### Table of degree of spin polarisation near the Fermi level, net spin moment per atom and density of states near the Fermi level for crystals that contain calcium

Below are calculated degree of spin polarisation near the Fermi level, net spin moment per atom and density of states near the Fermi level for 10 crystals that contain calcium. Method: PBEsol, program: Quantum ESPRESSO 7.5. Mean atomic mass is listed for reference. It follows from the formula.

| crystal | structure | degree of spin polarisation (%) | net moment per atom (μB) | DOS within 0.2 eV of the Fermi level (states/eV per atom) | mean atomic mass (u) |
|---|---|---|---|---|---|
| Ca2TiRuO6 | P4/mmm | 2 | 0.03 | 0.340 | 32.51 |
| Sr2CaFeO4 | Pmmm | 27 | 0.43 | 0.244 | 41.89 |
| CaCoNiP2 | I-4m2 | 28 | 0.13 | 0.723 | 43.93 |
| CaMnPb | P4/nmm | 35 | 1.30 | 0.835 | 100.74 |
| Ca3VAs2C | P-6m2 | 22 | 0.32 | 0.578 | 47.58 |
| CaFeO3 | cubic perovskite | 31 | 0.69 | 0.214 | 28.78 |
| CaMn2Ge2 | I4/mmm | 30 | 0.84 | 0.564 | 59.04 |
| Ca2LiRuO6 | I4/m | 44 | 0.07 | 0.443 | 28.42 |
| Ca2VFeO6 | P4/mmm | 45 | 0.26 | 0.264 | 28.29 |
| CaZrMn2Co2 | Imm2 | 14 | 0.82 | 1.034 | 59.84 |

The largest net spin moment per atom belongs to CaMnPb (1.30 μB), the smallest to Ca2TiRuO6 (0.03 μB). Mean atomic mass and net spin moment per atom tend to move together here. The crystals with a higher mean atomic mass mostly show a larger net spin moment per atom. Ca2TiRuO6 and Ca2VFeO6 go against this. Ca2TiRuO6 has the higher mean atomic mass of the two (32.51 u against 28.29 u), yet its net spin moment per atom is smaller: 0.03 μB against 0.26 μB. CaFeO3 and Ca2LiRuO6 have nearly the same mean atomic mass (28.78 u and 28.42 u) but clearly different values of net spin moment per atom: 0.69 μB and 0.07 μB.